The following table holds calculated work function and density of states near the Fermi level for 13 films that contain silver. GPAW was used with PBE for all of them.

\begin{tabular}{lrrrr}
\hline
crystal & crystal structure & film & work function (eV) & DOS within 0.2 eV of the Fermi level (states/eV per atom) \\
\hline
NaYInAg(110) & P4mm & 10.3 Å & 3.190 & 0.637 \\
SrAg2(110) & Imma & 8.2 Å & 3.247 & 0.491 \\
LiAg(10-10) & – & 8 Å, Li at the surface & 3.374 & 0.315 \\
Mg7Ag2Au3(0001) & – & 13 Å, Ag at the surface & 4.017 & 0.409 \\
AgPb(110) & CsCl type & 10.4 Å & 4.022 & 0.519 \\
Al3Ag(010) & C2/m & 7.4 Å & 4.063 & 0.419 \\
InAg(100) & – & 7 Å, In at the surface & 4.152 & 0.428 \\
LiAg2Ge(110) & – & 9 Å, Ag at the surface & 4.202 & 0.332 \\
VAg3(111) & Cu3Au type & 4.8 Å & 4.311 & 1.116 \\
LiAgH3(11-20) & R3c & 10.0 Å & 4.346 & 0.066 \\
CdAg2(110) & Immm & 9.8 Å & 4.396 & 0.348 \\
CuAgSb(100) & – & 8 Å, Ag at the surface & 4.426 & 0.404 \\
Ag3Au(111) & – & 7 Å, Ag at the surface & 4.701 & 0.502 \\
\hline
\end{tabular}

Sort the crystals by work function. The density of states near the Fermi level then follows no clear trend.